**Calculated defect formation energy, density of states near the Fermi level and maximum shift of a host atom of point defects in crystals that contain silver**

For 9 point defects in crystals that contain silver we computed the defect formation energy, density of states near the Fermi level and maximum shift of a host atom at the r2SCAN level in VASP. The results are given in the following table.

```
crystal  crystal structure                               defect  defect formation energy (eV)  DOS within 0.4 eV of the Fermi level (states/eV per atom)  max. shift of a host atom (Å)
Ag3AsS4              P-43m    Ag interstitial, cell of 33 atoms                          0.77                                                       0.10                           1.34
Ag2AuSn             P4/mmm  Sn-on-Au antisite, cell of 32 atoms                          0.79                                                       0.30                           0.11
AgO               P4_2/mmc     H interstitial, cell of 33 atoms                          2.04                                                       0.47                           0.08
MgCdAg2            Heusler  Cd-on-Ag antisite, cell of 32 atoms                          0.18                                                       0.26                           0.07
AgInTe2               R-3m  Te-on-In antisite, cell of 28 atoms                          0.92                                                       0.39                           0.04
Cu3Ag           Cu3Au type     H interstitial, cell of 33 atoms                          0.24                                                       0.28                           0.04
LaAgSb2             P4/nmm         La vacancy, cell of 31 atoms                          5.36                                                       0.44                           0.04
Ag6AuPd             P4/mmm  Pd-on-Au antisite, cell of 32 atoms                         -0.07                                                       0.25                           0.02
AgAu3           Cu3Au type  Au-on-Ag antisite, cell of 32 atoms                          0.30                                                       0.27                           0.01
```

The highest density of states near the Fermi level in the table belongs to the H interstitial in AgO (0.47 states/eV per atom), and the lowest to the Ag interstitial in Ag3AsS4 (0.10 states/eV per atom). The density of states near the Fermi level and the defect formation energy mostly move together here. A crystal with a higher density of states near the Fermi level usually also has a higher defect formation energy. The trend does not hold for the Cd-on-Ag antisite in MgCdAg2 and the Ag interstitial in Ag3AsS4. The density of states near the Fermi level is 0.26 states/eV per atom for the Cd-on-Ag antisite in MgCdAg2 and 0.10 states/eV per atom for the Ag interstitial in Ag3AsS4, while the defect formation energy is 0.18 eV for the Cd-on-Ag antisite in MgCdAg2, which is lower than the 0.77 eV of the Ag interstitial in Ag3AsS4. These are neutral defects, and the energies refer to exchange of atoms with the pure elements.